## Computed mean nearest-neighbour distance, elastic constant C33 and shear modulus for crystals of two elements

For 10 crystals of two elements, the mean nearest-neighbour distance, elastic constant C33 and shear modulus were obtained from LDA calculations in VASP 6.6.1 and are collected in the following table.

```json
[
  {"crystal": "GeTe", "structure": "R3m", "mean nearest-neighbour distance (Å)": 2.83, "C33 (GPa)": 63.00, "shear modulus (GPa)": 35.8},
  {"crystal": "NiW", "structure": "P4/mmm", "mean nearest-neighbour distance (Å)": 2.61, "C33 (GPa)": 393.26, "shear modulus (GPa)": 114.8},
  {"crystal": "CdSe", "structure": "wurtzite", "mean nearest-neighbour distance (Å)": 2.61, "C33 (GPa)": 90.68, "shear modulus (GPa)": 15.6},
  {"crystal": "TaAs", "structure": "I4_1md", "mean nearest-neighbour distance (Å)": 2.58, "C33 (GPa)": 267.92, "shear modulus (GPa)": 102.3},
  {"crystal": "TaP", "structure": "I4_1md", "mean nearest-neighbour distance (Å)": 2.50, "C33 (GPa)": 313.27, "shear modulus (GPa)": 123.5},
  {"crystal": "ZnSe", "structure": "P4/nmm", "mean nearest-neighbour distance (Å)": 2.48, "C33 (GPa)": 24.14, "shear modulus (GPa)": 19.9},
  {"crystal": "InP", "structure": "R-3m", "mean nearest-neighbour distance (Å)": 2.37, "C33 (GPa)": 151.84, "shear modulus (GPa)": 33.1},
  {"crystal": "Si3Ge", "structure": "P-4m2", "mean nearest-neighbour distance (Å)": 2.36, "C33 (GPa)": 150.08, "shear modulus (GPa)": 60.8},
  {"crystal": "CdO", "structure": "P4_2/mnm", "mean nearest-neighbour distance (Å)": 2.14, "C33 (GPa)": 175.85, "shear modulus (GPa)": 12.6},
  {"crystal": "WO3", "structure": "P6/mmm", "mean nearest-neighbour distance (Å)": 1.90, "C33 (GPa)": 621.93, "shear modulus (GPa)": 118.4}
]
```

On the whole, crystals with a higher shear modulus are found to have a higher elastic constant C33. Contrary to this tendency, GeTe has a higher shear modulus than CdO (35.8 GPa against 12.6 GPa), while its elastic constant C33 is lower (63.00 GPa against 175.85 GPa). The highest shear modulus in the table is found for TaP (123.5 GPa), and the lowest for CdO (12.6 GPa).